## Mean nearest-neighbour distance, elastic constant C33 and elastic constant C11 across crystals of space group P6_3/mmc

For 10 crystals of space group P6_3/mmc, the mean nearest-neighbour distance, elastic constant C33 and elastic constant C11 below were calculated with MACE-MPA-0 in MACE 0.3.16.

| crystal | mean nearest-neighbour distance (Å) | C33 (GPa) | C11 (GPa) |
|---|---|---|---|
| ZrMoN2 | 2.2113 | 560.5 | 506.3 |
| HfTi2C2 | 2.1469 | 246.4 | 377.3 |
| VCoGe | 2.4288 | 219.5 | 331.6 |
| MgAlAu2 | 2.7163 | 131.8 | 161.2 |
| Si | 2.3678 | 216.9 | 158.6 |
| Ti2AlB | 2.3583 | 201.0 | 158.1 |
| BaAl2P2 | 2.6122 | 122.6 | 113.3 |
| Al3Ge | 2.8391 | 72.7 | 83.8 |
| BaPdSe3 | 2.7338 | 41.3 | 56.9 |
| Na2InSn | 3.1372 | 25.4 | 32.0 |

As a rule, a larger mean nearest-neighbour distance goes with a lower elastic constant C33 in this table. One exception: VCoGe has a larger mean nearest-neighbour distance than Ti2AlB (2.4288 Å against 2.3583 Å), while its elastic constant C33 is higher (219.5 GPa against 201.0 GPa).